### Crystals that contain calcium: band gap, volume per atom, minimum optical phonon frequency and elastic constant C12

The table lists the band gap, volume per atom, minimum optical phonon frequency and elastic constant C12 of 9 crystals that contain calcium, calculated with WC in SIESTA 5.4.2.

```
crystal,structure,band gap (eV),volume per atom (Å³),min. optical phonon at Γ (cm⁻¹),C12 (GPa)
CaGaCuP2,I-4m2,0.000,17.763,93.06,33.32
CaPbF4,R-3m,4.590,15.079,87.90,66.85
CaLiSb,P4/nmm,0.828,24.532,79.22,13.62
SrCaPBr,P4/mmm,0.000,27.726,68.95,32.70
CaCdPF,P4/nmm,1.334,17.794,66.22,29.87
Ba2CaB2O6,R-3m,4.415,13.517,46.72,135.32
SrCaPI,P4/mmm,0.000,30.190,-34.01,35.46
BaCa2PbS,P4/mmm,0.000,33.762,-53.03,18.41
BaCa2PbSe,P4/mmm,0.000,36.577,-69.85,13.91
```

The highest elastic constant C12 in the table belongs to Ba2CaB2O6 (135.32 GPa), the lowest to CaLiSb (13.62 GPa). The volume per atom and the elastic constant C12 broadly move in opposite directions: where the volume per atom is larger, the elastic constant C12 is mostly lower. One counterexample is SrCaPI, whose volume per atom of 30.190 Å³ is larger than that of CaCdPF (17.794 Å³), although its elastic constant C12, 35.46 GPa, is higher than the 29.87 GPa of CaCdPF. Likewise, the elastic constant C12 of BaCa2PbS is higher than that of CaLiSb (18.41 GPa and 13.62 GPa), even though BaCa2PbS has a larger volume per atom (33.762 Å³ and 24.532 Å³).

The band gaps given here come from WC, which usually gives smaller values than measurement. Imaginary phonon frequencies appear in the table as negative values. Wherever they occur, the structure in its present form is not stable.